# Computed layer spacing and mean nearest-neighbour distance of sheets that contain tellurium

All values in this table were calculated with PET-OMAD-S+D3(BJ), using UPET 0.3.1. It covers the layer spacing and mean nearest-neighbour distance of 12 sheets that contain tellurium.

```
crystal                                form  layer spacing (Å)  mean nearest-neighbour distance (Å)
Bi2TeSeS                           3 layers             9.2953                                 2.86
MoTeS                   parallel, S over Te             6.8003                                 2.50
MoTeSe                             3 layers             6.3957                                 2.57
BiSbTe2Se                          2 layers             9.6627                                 2.96
InTe                turned 180°, Te over Te             9.3151                                 2.78
BiSbTe3                parallel, Te over Te            10.9571                                 3.01
Y2Te2Se              turned 180°, Te over Y             9.7884                                 2.93
ScBiTeSe2  turned 180°, Te over a deeper Se             9.5867                                 2.79
BiSbTe2S               parallel, Te over Sb             9.6942                                 2.92
Sb2TeSeS                           2 layers             9.2773                                 2.79
BiAsTe2Se                          2 layers             9.4997                                 2.88
GaInTe2             turned 180°, Te over In             8.3064                                 2.66
```

Crystals with a larger layer spacing generally had a larger mean nearest-neighbour distance as well. The trend did not hold for InTe compared with Sb2TeSeS. Although InTe had the larger layer spacing (9.3151 Å versus 9.2773 Å), its mean nearest-neighbour distance (2.78 Å) was smaller than that of Sb2TeSeS (2.79 Å). BiSbTe3 came out with the largest mean nearest-neighbour distance, 3.01 Å. At the other end, MoTeS gave 2.50 Å.